This table contains calculated minimum direct gap, mean nearest-neighbour distance and surface energy for 9 films that contain strontium. Method: r2SCAN. Program: unnamed code.

| crystal | crystal structure | film | minimum direct gap (eV) | mean nearest-neighbour distance (Å) | surface energy (J/m²) |
|---|---|---|---|---|---|
| SrBiIO2(100) | Cmcm | 11.7 Å | 2.04 | 2.45 | 0.87 |
| SrMg2As2(10-11) | P-3m1 | 10.1 Å | 2.04 | 2.74 | 0.56 |
| SrZnO2(010) | Pnma | 6.6 Å | 2.10 | 2.05 | 1.08 |
| SrAlGaSe4(101) | P4/nbm | 7.2 Å | 2.45 | 2.44 | 0.62 |
| Sr2TiO4(100) | I4/mmm | 9.7 Å | 2.54 | 2.09 | 1.17 |
| BaSrZn2S2O2(010) | Amm2 | 3.9 Å | 3.12 | 2.13 | 0.56 |
| Sr3Al2O6(101) | I4/mmm | 7.4 Å | 3.59 | 2.02 | 1.04 |
| SrCaTi2O6(100) | I-42m | 5.4 Å | 3.65 | 1.95 | 1.00 |
| RbSrCO3F(11-20) | P-6m2 | 10.5 Å | 4.30 | 1.84 | 0.51 |

Where the minimum direct gap is larger, the mean nearest-neighbour distance is mostly smaller. The tendency does not hold in every case. Compare BaSrZn2S2O2(010) and SrZnO2(010): the former has the larger minimum direct gap (3.12 eV against 2.10 eV), but its mean nearest-neighbour distance is larger (2.13 Å against 2.05 Å).